Table of Fermi velocity, volume per atom and maximum zone-centre phonon frequency without LO shift for crystals of space group P4_2/mmc

The data cover 6 crystals of space group P4_2/mmc. Their Fermi velocity, volume per atom and maximum zone-centre phonon frequency without LO shift were computed in VASP at the r2SCAN level. The mean atomic mass follows directly from the formula of each crystal.

```
crystal  mean Fermi velocity (×10⁵ m/s)  volume per atom (Å³)  mean atomic mass (u)  max. phonon at Γ, no LO shift (cm⁻¹)
CuSe                               7.41                  20.9                 71.26                                244.57
NiSe                               1.62                  18.5                 68.83                                314.37
CuS                                6.33                  17.8                 47.80                                343.29
AgO                                3.58                  14.5                 61.93                                469.10
ZrH                                3.90                  13.1                 46.12                               1320.31
TiH                                2.78                   9.9                 24.44                               1437.03
```

Each step up in volume per atom is a step down in maximum zone-centre phonon frequency without LO shift. This holds for every crystal in the table. The volume per atom ranges from 9.9 Å³ for TiH to 20.9 Å³ for CuSe.